# Point defects in crystals that contain copper: change in volume per atom and density of states near the Fermi level

The following table holds calculated values. It gives the change in volume per atom and density of states near the Fermi level for 9 point defects in crystals that contain copper. The calculations used PBEsol in VASP 6.6.1.

```
crystal    crystal structure                      defect  change in volume (%)  DOS within 0.4 eV of the Fermi level (states/eV per atom)
ZrAlCu                  Imma                      25% Hf                 -0.57                                                       0.93
ZrCu5                  F-43m  Hf-doped, cell of 24 atoms                 -0.29                                                       0.46
NiCuAgSn               F-43m  Sb-doped, cell of 32 atoms                  0.23                                                       0.40
Al2CuAg                 P4mm  Au-doped, cell of 32 atoms                  0.03                                                       0.39
CuAu2Sn3               P-3m1                    8.33% Ag                 -0.25                                                       0.33
Cu3Sn               P6_3/mmc                    8.33% Pt                  1.69                                                       0.31
Cu3Au3Sn2               Amm2                    16.7% Zn                 -0.04                                                       0.29
Al2CuAu               P2_1/m  Cd-doped, cell of 32 atoms                  0.63                                                       0.23
MgCu4Sn                F-43m  Pb-doped, cell of 24 atoms                  0.94                                                       0.21
```

No crystal in the table has a density of states near the Fermi level above that of ZrAlCu with 25% Hf, which is 0.93 states/eV per atom. None has a density of states near the Fermi level below that of Pb-doped MgCu4Sn, which is 0.21 states/eV per atom. In most cases, the crystal with the higher density of states near the Fermi level has the smaller change in volume per atom. Sb-doped NiCuAgSn and CuAu2Sn3 with 8.33% Ag go against this tendency. The density of states near the Fermi level of Sb-doped NiCuAgSn is higher, at 0.40 states/eV per atom against 0.33 states/eV per atom. Yet its change in volume per atom is larger, at 0.23 % against -0.25 %.